Calculated elastic constants C12 across crystals of space group P6_3mc

The table lists the elastic constants C12 of 15 crystals of space group P6_3mc, which we calculate with PBEsol in the unnamed code. Unlike the other columns, the mean atomic mass depends only on the formula.

| crystal | C12 (GPa) | mean atomic mass (u) |
|---|---|---|
| KSnSb | 14.7 | 93 |
| KGeSb | 16.3 | 78 |
| Zn2HgTe3 | 35.0 | 119 |
| LaCdGe | 47.0 | 108 |
| Zn2CdS3 | 53.2 | 57 |
| LaAuSi | 75.8 | 121 |
| ZrAlWC | 85.5 | 79 |
| NbAlWC | 89.0 | 79 |
| YScCO | 91.5 | 40 |
| ZrSiC2 | 94.4 | 36 |
| HfSiC2 | 98.2 | 58 |
| Zn2CdO3 | 100.1 | 49 |
| Ga2InN3 | 110.2 | 49 |
| Y2AlN3 | 110.4 | 41 |
| TiSiC2 | 125.2 | 25 |

Crystals with a higher elastic constant C12 mostly have a lower mean atomic mass. An exception is LaAuSi, whose elastic constant C12 of 75.8 GPa is higher than that of KGeSb (16.3 GPa), while its mean atomic mass, 121 u, is higher than that of KGeSb, 78 u.